**The density, volume per atom and band gap of crystals of space group P-43m, as calculated**

The table below gives the density, volume per atom and band gap of 18 crystals of space group P-43m, as calculated with r2SCAN+D3(BJ) in GPAW. The column with the mean atomic mass is given by the formula alone and is not a calculated result.

| crystal | density (g/cm³) | volume per atom (Å³) | mean atomic mass (u) | band gap (eV) |
|---|---|---|---|---|
| PbI4 | 5.259 | 45.144 | 143.0 | 0.00 |
| NaAg3I4 | 4.805 | 36.898 | 106.8 | 2.29 |
| PbBr4 | 4.846 | 36.100 | 105.4 | 0.83 |
| Ag3AuCl4 | 5.213 | 26.374 | 82.8 | 1.02 |
| Ga3AlAs4 | 4.921 | 22.599 | 67.0 | 1.41 |
| In4PN3 | 6.270 | 17.621 | 66.5 | 0.00 |
| CuAg3Cl4 | 4.518 | 24.299 | 66.1 | 0.77 |
| SnCl4 | 2.918 | 29.651 | 52.1 | 3.43 |
| Na3LiBr4 | 2.602 | 31.555 | 49.4 | 4.96 |
| AlGa3P4 | 3.680 | 20.309 | 45.0 | 1.91 |
| SiGe3C4 | 5.328 | 11.455 | 36.8 | 2.04 |
| Ga3AlN4 | 5.375 | 11.283 | 36.5 | 2.87 |
| Na3LiCl4 | 1.713 | 26.376 | 27.2 | 5.72 |
| Li4AlGa3C4 | 4.299 | 10.041 | 26.0 | 1.45 |
| Al4PN3 | 3.001 | 12.512 | 22.6 | 0.18 |
| Li4Al3GaC4 | 3.184 | 9.841 | 18.9 | 1.39 |
| Al3BN4 | 3.348 | 9.162 | 18.5 | 4.02 |
| MgBe7C4 | 2.492 | 7.520 | 11.3 | 1.33 |

Of all crystals listed, PbI4 has the largest volume per atom, at 45.144 Å³, and MgBe7C4 the smallest, at 7.520 Å³. A tendency can be seen for the mean atomic mass to be higher where the volume per atom is larger. An exception is seen with Na3LiCl4 and In4PN3: Na3LiCl4 has the larger volume per atom (26.376 Å³ against 17.621 Å³), yet its mean atomic mass (27.2 u) is lower than that of In4PN3 (66.5 u). The volume per atom is almost equal for Ag3AuCl4 (26.374 Å³) and Na3LiCl4 (26.376 Å³), whereas the mean atomic mass differs clearly, at 82.8 u against 27.2 u. Averaged over the 4 crystals that contain carbon, the volume per atom comes to 9.714 Å³. The other crystals give a mean of 24.992 Å³.